Density and volume per atom across crystals of two elements

The table lists the density and volume per atom of 12 crystals of two elements, calculated with PBEsol+D3 in VASP.

```
crystal               density (g/cm³)  volume per atom (Å³)
CaCl2 (rutile)                   2.26                 27.15
MgB2 (cubic Laves)               2.99                  8.51
Li2Se (antifluorite)             3.08                 16.68
ScAl3 (Cu3Au type)               3.17                 16.49
VS2 (CdI2 type)                  4.14                 15.38
TiSi2 (Fddd)                     4.29                 13.41
GeI2 (CdI2 type)                 5.36                 33.72
InAs (zinc blende)               5.69                 27.69
TaS2 (CdI2 type)                 7.58                 17.89
TaS2 (P6_3/mmc)                  7.64                 17.75
Ni2Si (P6_3/mmc)                 7.79                 10.33
AlRh (CsCl type)                 8.43                 12.80
```

The volume per atom ranges from 8.51 Å³ for MgB2 up to 33.72 Å³ for GeI2. In this set the volume per atom does not follow the density in any clear way. Density is the ratio of mean atomic mass to volume per atom. In units of u and Å³, this ratio times 1.6605 gives the density in g/cm³.